Formation energy, minimum direct gap and density across a set of crystals of four elements

The entries of the following table give the formation energy, minimum direct gap and density of 17 crystals of four elements, as computed with r2SCAN in GPAW 26.7.0.

| crystal | structure | formation energy (eV/atom) | minimum direct gap (eV) | density (g/cm³) |
|---|---|---|---|---|
| Sn2PbTe2Se | P3m1 | -0.38 | 0.400 | 6.873 |
| ZrTiSn2S8 | C2/m | -1.03 | 0.511 | 3.828 |
| GaCd2CuSe4 | I-42m | -0.65 | 0.531 | 5.555 |
| Ba2Na2CS | P-6m2 | -0.27 | 0.592 | 3.957 |
| CsRbPtI6 | F-43m | -1.11 | 0.670 | 5.154 |
| KHf2InO6 | P4/mmm | -2.69 | 0.842 | 7.442 |
| Lu2ScInN4 | I-4m2 | -1.52 | 1.056 | 9.224 |
| AlIn3As2P2 | C2 | -0.46 | 1.146 | 4.741 |
| SrCa3Zn2N4 | Amm2 | -0.79 | 1.197 | 3.886 |
| BaPbPBr | Pmm2 | -0.97 | 1.203 | 4.207 |
| LiGa3As2Se2 | P-4m2 | -0.74 | 1.217 | 4.699 |
| YNbPb2O6 | P4/mmm | -2.34 | 1.522 | 7.851 |
| Al2CuAgO4 | P-6m2 | -2.20 | 2.293 | 5.698 |
| BaSrTi2O6 | P4mm | -3.40 | 2.716 | 5.523 |
| ZrSnPb2O6 | Pmm2 | -2.16 | 3.218 | 8.465 |
| Cs2LiBiCl6 | Fm-3m | -1.86 | 4.354 | 3.868 |
| BaSc2B2O7 | R32 | -3.16 | 4.633 | 2.809 |

Sorting the crystals by formation energy reveals a general tendency for the minimum direct gap to be smaller where the formation energy is higher. A counterexample is provided by AlIn3As2P2, whose formation energy of -0.46 eV/atom is higher than the -1.03 eV/atom of ZrTiSn2S8, while its minimum direct gap of 1.146 eV is larger than that of ZrTiSn2S8, which is 0.511 eV. Of the crystals listed, BaSc2B2O7 has the largest minimum direct gap (4.633 eV), while the smallest minimum direct gap belongs to Sn2PbTe2Se (0.400 eV). The 6 crystals that contain oxygen have a mean minimum direct gap of 2.537 eV, while the mean for the remaining crystals is 1.171 eV.